I computed formation energy, band gap and volume per atom for 9 crystals that contain oxygen with PBE+D3, using CP2K. The results are in the table.

```
crystal	structure	formation energy (eV/atom)	band gap (eV)	volume per atom (Å³)
Na4Te6CO	P-62m	-0.155	0.000	29.002
Ca5Te4O	I4/mmm	-1.799	1.228	28.957
Sr3SnO	Pm-3m	-1.538	0.000	27.356
AuHg3O2	Pmma	-0.116	0.000	19.335
In2O3	R3m	-1.505	0.402	13.975
ZnO	P4_2/mnm	-1.424	0.765	12.841
Mg3Zn4O7	R3m	-1.915	1.056	12.341
Li3BrO	Pm-3m	-1.879	4.638	12.134
AlGa3O6	Cm	-2.161	2.409	10.507
```

The formation energy is highest for AuHg3O2, with -0.116 eV/atom, and lowest for AlGa3O6, with -2.161 eV/atom. Crystals with a higher formation energy mostly have a smaller band gap. Compare ZnO and Sr3SnO. The formation energy of ZnO is higher (-1.424 eV/atom against -1.538 eV/atom), but its band gap, 0.765 eV, is larger than that of Sr3SnO, 0.000 eV. The formation energy hardly differs between Mg3Zn4O7 (-1.915 eV/atom) and Li3BrO (-1.879 eV/atom). The band gap does: 1.056 eV against 4.638 eV. With PBE+D3, calculated band gaps usually come out smaller than measured.